**Crystals that contain calcium compared by band gap, mean nearest-neighbour distance, density and effective electron mass**

We start from 9 crystals that contain calcium. For each of them the table gives the band gap, mean nearest-neighbour distance, density and effective electron mass, calculated at the r2SCAN+D3(BJ) level with GPAW 26.7.0.

| crystal | structure | band gap (eV) | mean nearest-neighbour distance (Å) | density (g/cm³) | electron mass (mₑ) |
|---|---|---|---|---|---|
| CaBe2P2 | P-3m1 | 1.0 | 2.35 | 2.522 | 0.42 |
| Ca2H2BrCl | P4mm | 4.4 | 2.51 | 3.095 | 0.68 |
| CaF2 | fluorite | 8.1 | 2.35 | 3.245 | 0.56 |
| CaMg2As2 | P-3m1 | 1.7 | 2.71 | 3.462 | 0.39 |
| CaZn2P2 | P-3m1 | 1.1 | 2.51 | 4.152 | 0.33 |
| SrCaO2 | P-6m2 | 3.6 | 2.46 | 4.356 | 0.78 |
| CaCd2P2 | P-3m1 | 1.4 | 2.68 | 4.939 | 0.15 |
| BaCaO2 | P-6m2 | 3.0 | 2.53 | 5.102 | 0.63 |
| CaMg2Bi2 | P-3m1 | 1.1 | 2.98 | 5.702 | 0.30 |

Compare the band gap with the effective electron mass: where one is larger, the other is usually larger too. Compare CaCd2P2 with CaBe2P2. Although CaCd2P2 has the larger band gap of the two (1.4 eV against 1.0 eV), its effective electron mass of 0.15 mₑ is smaller than the 0.42 mₑ of CaBe2P2. One more exception: the band gap is larger for CaF2 (8.1 eV) than for SrCaO2 (3.6 eV), but the effective electron mass of CaF2, 0.56 mₑ, is smaller than the 0.78 mₑ found for SrCaO2. Split the table into the 3 crystals that contain phosphorus and the rest. The mean band gap is 1.2 eV in the first group and 3.6 eV in the second.